**Calculated density, formation energy and volume per atom of crystals that contain lead**

Using VASP with r2SCAN, we calculated the density, formation energy and volume per atom of 14 crystals that contain lead. Here are the numbers. The mean atomic mass column is derived from the formula alone and is not part of the computed results.

<table>
<tr><th>crystal</th><th>structure</th><th>density (g/cm³)</th><th>mean atomic mass (u)</th><th>formation energy (eV/atom)</th><th>volume per atom (Å³)</th></tr>
<tr><td>Sc2ZrPbO6</td><td>R32</td><td>6.2</td><td>48.43</td><td>-3.10</td><td>12.91</td></tr>
<tr><td>Ca3PbO</td><td>Pm-3m</td><td>5.0</td><td>68.69</td><td>-1.78</td><td>22.86</td></tr>
<tr><td>Sr3PbO</td><td>Pm-3m</td><td>5.8</td><td>97.21</td><td>-1.66</td><td>27.80</td></tr>
<tr><td>K2PbBr6</td><td>P4/mnc</td><td>4.1</td><td>84.98</td><td>-1.34</td><td>34.13</td></tr>
<tr><td>Cs3SnPb2I9</td><td>P-3m1</td><td>4.6</td><td>138.26</td><td>-1.27</td><td>49.98</td></tr>
<tr><td>La6SnPb</td><td>P4/mmm</td><td>7.4</td><td>144.92</td><td>-0.52</td><td>32.47</td></tr>
<tr><td>Si3Ge2PbN8</td><td>Pm</td><td>5.4</td><td>39.20</td><td>-0.46</td><td>12.12</td></tr>
<tr><td>Ag2GePbS4</td><td>Ama2</td><td>5.7</td><td>77.98</td><td>-0.41</td><td>22.77</td></tr>
<tr><td>GePbP2</td><td>I-42d</td><td>5.9</td><td>85.44</td><td>0.08</td><td>23.91</td></tr>
<tr><td>SnPb3</td><td>I-42d</td><td>9.8</td><td>185.08</td><td>0.09</td><td>31.28</td></tr>
<tr><td>Sn5Pb3</td><td>C222</td><td>8.6</td><td>151.89</td><td>0.11</td><td>29.32</td></tr>
<tr><td>CoSnPb</td><td>Ima2</td><td>11.0</td><td>128.28</td><td>0.26</td><td>19.39</td></tr>
<tr><td>SiPb2</td><td>Imm2</td><td>7.3</td><td>147.49</td><td>0.35</td><td>33.51</td></tr>
<tr><td>GePbC2</td><td>P3m1</td><td>8.2</td><td>75.96</td><td>0.99</td><td>15.41</td></tr>
</table>

The volume per atom is largest for Cs3SnPb2I9 (49.98 Å³) and smallest for Si3Ge2PbN8 (12.12 Å³). As a rule of thumb for this table, the higher the mean atomic mass, the larger the volume per atom, although the trend is not strict. The trend does not hold for SnPb3 and Cs3SnPb2I9. The mean atomic mass is 185.08 u for SnPb3 and 138.26 u for Cs3SnPb2I9, while the volume per atom is 31.28 Å³ for SnPb3, which is smaller than the 49.98 Å³ of Cs3SnPb2I9.